## A computational survey of Debye temperature, longitudinal speed of sound and mean nearest-neighbour distance in crystals of two elements

The table below summarises the Debye temperature, longitudinal speed of sound and mean nearest-neighbour distance of 8 crystals of two elements. All values were obtained from r2SCAN+rVV10 calculations performed in the unnamed plane-wave code.

| crystal | structure | elastic Debye temperature (K) | longitudinal speed of sound (km/s) | mean nearest-neighbour distance (Å) |
|---|---|---|---|---|
| Bi5Sb3 | R3m | 156.5 | 2.73 | 3.002 |
| SnTe | rock salt | 231.3 | 3.71 | 3.165 |
| PbS | rock salt | 233.1 | 3.72 | 2.971 |
| TaSe2 | Pa-3 | 263.1 | 4.44 | 2.602 |
| In2S3 | R-3c | 285.7 | 5.02 | 2.559 |
| InNi | CsCl type | 302.3 | 4.62 | 2.685 |
| ZnO | P4_2/mnm | 354.8 | 5.76 | 1.932 |
| TaIr3 | Cu3Au type | 446.8 | 5.61 | 2.749 |

- SnTe shows the largest mean nearest-neighbour distance of the set (3.165 Å). At the other end lies ZnO, with 1.932 Å.
- A larger mean nearest-neighbour distance is, for the most part, accompanied by a lower longitudinal speed of sound.
- Comparing TaIr3 with TaSe2 illustrates a departure from the trend. With a mean nearest-neighbour distance of 2.749 Å against 2.602 Å, TaIr3 might be expected to follow the pattern, yet its longitudinal speed of sound of 5.61 km/s is higher than the 4.44 km/s found for TaSe2.